## Calculated volume per atom and density of crystals that contain copper

This section reports the volume per atom and density of 12 crystals that contain copper. The values were computed at the r2SCAN level using the unnamed code. The mean atomic mass requires no calculation of the crystal. It is fixed by the composition.

```
crystal	structure	mean atomic mass (u)	volume per atom (Å³)	density (g/cm³)
CuInS2	P3m1	60.62	21.288	4.73
CuPtTe2	P4/mmm	128.46	20.988	10.16
CuAg3Ge4P4S4	R3m	58.11	20.807	4.64
Cu2TeSe	P-6m2	83.42	18.728	7.40
Al12CuRu	Amm2	34.89	15.519	3.73
YCuO2	R-3m	46.11	15.311	5.00
Li4Cu3AgS4	I-42m	37.88	15.196	4.14
Cu2Au	CdI2 type	108.02	13.871	12.93
Ni3Cu3Sn2	P-6m2	75.52	13.195	9.50
LiCu2F5	Cmcm	28.63	11.970	3.97
Al4Ni11Cu	Pm-3m	51.07	11.062	7.67
TaCuO3	R-3c	58.50	11.002	8.83
```

The density ranges from 3.73 g/cm³ for Al12CuRu to 12.93 g/cm³ for Cu2Au. The table shows a tendency for the density to grow as the mean atomic mass grows. CuInS2 and Al4Ni11Cu run against this tendency. CuInS2 has the higher mean atomic mass (60.62 u against 51.07 u), yet its density is lower (4.73 g/cm³ against 7.67 g/cm³). Of the two, CuInS2 is the less dense, although its atoms are heavier. The reason is that its atoms take up more room, with a volume per atom of 21.288 Å³ against 11.062 Å³ for Al4Ni11Cu. Density is the mean atomic mass divided by the volume per atom. The larger volume therefore outweighs the higher mass. CuAg3Ge4P4S4 and TaCuO3 have nearly the same mean atomic mass, at 58.11 u and 58.50 u. Their densities, however, differ clearly: 4.64 g/cm³ and 8.83 g/cm³. Among the 3 entries that contain sulfur, the mean density is 4.50 g/cm³. Among the other entries, it is 7.69 g/cm³.